## Computed defect formation energy, gap between filled and empty levels and maximum shift of a host atom for point defects in crystals that contain tungsten

Here we have 8 point defects in crystals that contain tungsten. For each one, the defect formation energy, gap between filled and empty levels and maximum shift of a host atom were calculated with PBE in GPAW.

```
crystal,crystal structure,defect,defect formation energy (eV),gap between filled and empty levels (eV),max. shift of a host atom (Å)
HfAg2WS6,R3,"Li interstitial, cell of 31 atoms",-1.80,0.00,0.30
WTeSe,–,"Te-on-Se antisite, sheet, cell of 36 atoms",0.62,1.36,0.08
CaWO4,I4_1/a,"H interstitial, cell of 25 atoms",1.97,0.46,0.50
W2MoSi6,C222,"H interstitial, cell of 37 atoms",2.11,0.00,0.16
WSi2,P6_222,"H interstitial, cell of 28 atoms",2.13,0.00,0.16
NbReWS6,–,"S vacancy (next to 2 Nb and 1 W), sheet, cell of 26 atoms",2.75,1.04,0.08
WSeS,–,"W vacancy, sheet, cell of 35 atoms",5.72,0.18,0.12
WMoS4,–,"S-on-W antisite, sheet, cell of 36 atoms",6.03,0.47,0.11
```

The gap between filled and empty levels and the maximum shift of a host atom tend to go opposite ways. A larger gap between filled and empty levels usually comes with a smaller maximum shift of a host atom. There can be exceptions. Not every pair follows this. For the H interstitial in CaWO4, the gap between filled and empty levels is 0.46 eV, above the 0.00 eV of the H interstitial in W2MoSi6. But the maximum shift of a host atom of the H interstitial in CaWO4 is 0.50 Å, which is larger than the 0.16 Å of the H interstitial in W2MoSi6.

All defects are taken as neutral. The energies refer to atoms exchanged with the pure elements.